The table below lists the formation energy, Young's modulus, density and maximum zone-centre phonon frequency without LO shift of 17 crystals of space group C2/m, all calculated with PET-OMat-S in UPET.

| crystal | formation energy (eV/atom) | Young's modulus (GPa) | density (g/cm³) | max. phonon at Γ, no LO shift (cm⁻¹) |
|---|---|---|---|---|
| Al6Sn | 0.0790 | 37.57 | 3.6 | 324 |
| Sc5AlN6 | -1.7990 | 348.75 | 4.2 | 681 |
| Ti5Al3N8 | -1.4931 | 407.23 | 4.9 | 676 |
| TiAl6W | -0.2877 | 216.24 | 5.3 | 367 |
| Al5NiCu4 | -0.2981 | 163.50 | 5.4 | 377 |
| Ti5SnN6 | -1.2084 | 277.95 | 6.0 | 615 |
| Ti5Te2Se2 | -0.8818 | 108.56 | 6.0 | 293 |
| Mo3Si4Ge2 | -0.3446 | 346.91 | 7.1 | 396 |
| TiNb2N3 | -1.2217 | 325.13 | 7.2 | 598 |
| Nb3CN2 | -0.8293 | 339.55 | 7.8 | 688 |
| Zr2Ti2CoPt | -0.5522 | 168.79 | 8.6 | 337 |
| NbW3Si8 | -0.3677 | 368.09 | 8.6 | 416 |
| ZrHf3Ti2N6 | -1.7823 | 356.81 | 10.0 | 555 |
| Ta3Se4 | -0.6469 | 133.63 | 10.2 | 248 |
| TaW2Mo2 | -0.0756 | 282.35 | 15.0 | 229 |
| Au3Pd2 | -0.0997 | 89.48 | 15.9 | 167 |
| NbW4 | -0.0412 | 295.97 | 16.6 | 240 |

On the whole, the formation energy is lower where the maximum zone-centre phonon frequency without LO shift is higher. Mo3Si4Ge2 and Ti5Te2Se2 go against this trend. Mo3Si4Ge2 has the higher maximum zone-centre phonon frequency without LO shift of the two (396 cm⁻¹ against 293 cm⁻¹), yet its formation energy, -0.3446 eV/atom, is higher than that of Ti5Te2Se2, -0.8818 eV/atom. Another case of this kind is Nb3CN2 compared with ZrHf3Ti2N6. Although the maximum zone-centre phonon frequency without LO shift of Nb3CN2 (688 cm⁻¹) is higher than that of ZrHf3Ti2N6 (555 cm⁻¹), the formation energy of Nb3CN2 (-0.8293 eV/atom) is higher than that of ZrHf3Ti2N6 (-1.7823 eV/atom).